Results for crystals of space group P4/nmm: mean nearest-neighbour distance and effective electron mass

For 8 crystals of space group P4/nmm, the table reports the mean nearest-neighbour distance and effective electron mass as calculated with LDA in SIESTA 5.4.2.

| crystal | mean nearest-neighbour distance (Å) | electron mass (mₑ) |
|---|---|---|
| KMgSb | 3.10 | 0.26 |
| SrBrF | 2.69 | 0.50 |
| KLiS | 2.69 | 0.33 |
| PbClF | 2.68 | 0.40 |
| SrCdSbF | 2.67 | 0.19 |
| NaLiS | 2.53 | 0.30 |
| PbO | 2.32 | 0.28 |
| CdSnO2 | 2.22 | 0.45 |

The table reveals no clear link between the effective electron mass and the mean nearest-neighbour distance. KMgSb shows the largest mean nearest-neighbour distance in the table, at 3.10 Å, while CdSnO2 shows the smallest mean nearest-neighbour distance, at 2.22 Å.